### Minimum optical phonon frequency, formation energy, mean nearest-neighbour distance and maximum zone-centre phonon frequency without LO shift for a set of crystals that contain nitrogen

The table lists the minimum optical phonon frequency, formation energy, mean nearest-neighbour distance and maximum zone-centre phonon frequency without LO shift of 19 crystals that contain nitrogen, calculated with PET-MAD-S 1.6 in UPET 0.3.1.

```
crystal               min. optical phonon at Γ (cm⁻¹)  formation energy (eV/atom)  mean nearest-neighbour distance (Å)  max. phonon at Γ, no LO shift (cm⁻¹)
YScBN3 (P3m1)                                 −530.83                     −0.7037                                 2.15                                   688
Sc2BN3 (I4/mmm)                               −445.72                     −0.9776                                 1.65                                  1083
TiSiN (I-4m2)                                 −380.65                     −0.5915                                 1.93                                   658
LuVN2F2 (P-4m2)                               −265.10                     −2.0867                                 1.99                                   609
YAlIn2N4 (I-4m2)                              −254.11                     −0.6671                                 2.17                                   579
YScGaN3 (C2/c)                                −246.81                     −1.3604                                 2.17                                   650
AlIn2SbN2 (I-4m2)                              −65.02                     −0.3436                                 2.21                                   654
AlMo4SiN2 (P-6m2)                               67.65                     −0.3365                                 2.30                                   574
Y3ScGa4In4N12 (P3m1)                            68.68                     −0.6672                                 2.23                                   632
ZnCd2N2 (I4/mmm)                                78.17                      0.2920                                 2.06                                   670
YSc2Ga2N5 (R-3m)                                80.28                     −1.3105                                 2.21                                   709
Hf2Ti3Mo3N8 (Pm)                                82.63                     −1.3514                                 2.11                                   667
CaScAgN2 (R3m)                                  95.13                     −0.6777                                 2.23                                   496
Al3Ga3P2N4 (Cm)                                 96.78                     −0.7906                                 1.99                                   732
Zr3HfN4 (P4/mmm)                               101.30                     −1.9640                                 2.26                                   488
Zr2HfN3 (I4/mmm)                               116.91                     −1.9618                                 2.26                                   491
TiNb2CN2 (I4/mmm)                              128.59                     −1.2378                                 2.13                                   691
Ta2MoCN2 (Amm2)                                175.90                     −0.8094                                 2.06                                   732
TaVCN (Cm)                                     213.60                     −0.8895                                 2.13                                   654
```

Where the mean nearest-neighbour distance is larger, the maximum zone-centre phonon frequency without LO shift tends to be lower. Compare YSc2Ga2N5 and LuVN2F2: the mean nearest-neighbour distance is 2.21 Å against 1.99 Å, so larger for YSc2Ga2N5, but the maximum zone-centre phonon frequency without LO shift of YSc2Ga2N5, 709 cm⁻¹, is higher than the 609 cm⁻¹ of LuVN2F2. Any negative phonon frequency in the table is an imaginary one, and its presence means that this form of the structure is not stable.